So what's in the table: 10 crystals of space group P3m1, with elastic constant C11 and Debye temperature for each, worked out using PET-OMAD-S in UPET.

| crystal | C11 (GPa) | elastic Debye temperature (K) |
|---|---|---|
| BaGaSiH | 117.9 | 328 |
| AlWN2 | 357.7 | 484 |
| ZnSiN2 | 320.3 | 670 |
| Al3GaIn4N8 | 251.7 | 493 |
| HgPd5 | 205.7 | 216 |
| Hf2TaC2N | 474.4 | 506 |
| AlGa2N3 | 354.2 | 664 |
| Ga3Sb2As | 93.5 | 256 |
| Ga2In4Sb3P3 | 90.3 | 239 |
| AlGaIn2P4 | 119.2 | 340 |

The range of Debye temperature runs from 216 K for HgPd5 up to 670 K for ZnSiN2. In most cases, a crystal with a higher Debye temperature also has a higher elastic constant C11. One exception is BaGaSiH against HgPd5: BaGaSiH has the higher Debye temperature (328 K versus 216 K), but its elastic constant C11 is lower, 117.9 GPa versus 205.7 GPa.